Using mBJ in VASP 6.6.1, I worked out the band gaps for 9 crystals that contain bismuth, and these calculated values make up the table below. All structures had first been relaxed with r2SCAN, and these relaxed structures were then used for the calculations. The mean atomic mass in the table is not a calculated result, as it follows directly from the chemical formula. It should be remembered that these calculations cannot tell us whether every one of these crystals can be made. Some are known only on paper.

```
crystal              structure  mean atomic mass (u)  band gap (eV)
LaAl2Bi5O12                 Cm                  71.5            3.6
LaSc3Bi2O9                  Cm                  55.7            3.2
Ba2Bi2O5                P2_1/c                  85.8            2.8
ZrTiFe2Pb2Bi2O12            C2                  63.8            2.0
CaAlBiO                 P6_3mc                  73.0            1.7
NaPb2BiO6                 P4mm                  74.2            1.3
HfCoBi            half-Heusler                 148.8            0.9
Os2Bi2O7                 Fd-3m                  82.8            0.0
GeBi2Te4                 I-4m2                 143.0            0.0
```

Crystals whose mean atomic mass is higher mostly turn out to have a smaller band gap. One exception concerns Ba2Bi2O5 and CaAlBiO. The mean atomic mass is higher for Ba2Bi2O5 (85.8 u) than for CaAlBiO (73.0 u), while the band gap of Ba2Bi2O5, at 2.8 eV, is larger than that of CaAlBiO, at 1.7 eV.